### Mean nearest-neighbour distance and formation energy computed for crystals that contain niobium

Here are 6 crystals that contain niobium with their mean nearest-neighbour distance and formation energy. The values were calculated with RPBE, using SIESTA 5.4.2. The mean atomic mass is not a result of the calculations. It follows directly from the formula.

```json
[
  {"crystal": "Ti3NbSi8 (Pmm2)", "mean nearest-neighbour distance (Å)": 2.53, "mean atomic mass (u)": 38, "formation energy (eV/atom)": -0.49},
  {"crystal": "TaNbCu2O6 (R3)", "mean nearest-neighbour distance (Å)": 1.98, "mean atomic mass (u)": 50, "formation energy (eV/atom)": -1.87},
  {"crystal": "NbN (NiAs type)", "mean nearest-neighbour distance (Å)": 2.23, "mean atomic mass (u)": 53, "formation energy (eV/atom)": -1.16},
  {"crystal": "ZrNb3Si4 (Pm)", "mean nearest-neighbour distance (Å)": 2.55, "mean atomic mass (u)": 60, "formation energy (eV/atom)": -0.63},
  {"crystal": "TiNbMo2 (Imm2)", "mean nearest-neighbour distance (Å)": 2.74, "mean atomic mass (u)": 83, "formation energy (eV/atom)": -0.12},
  {"crystal": "NbWMo (I4mm)", "mean nearest-neighbour distance (Å)": 2.78, "mean atomic mass (u)": 124, "formation energy (eV/atom)": -0.09}
]
```

- As a rough guide, the crystals whose formation energy is higher are mostly also the ones whose mean nearest-neighbour distance is larger.
- An example that does not fit is Ti3NbSi8, whose formation energy of -0.49 eV/atom is higher than the -0.63 eV/atom of ZrNb3Si4, while its mean nearest-neighbour distance, at 2.53 Å, is smaller than the 2.55 Å of ZrNb3Si4.
- The mean nearest-neighbour distance is largest for NbWMo (2.78 Å) and smallest for TaNbCu2O6 (1.98 Å).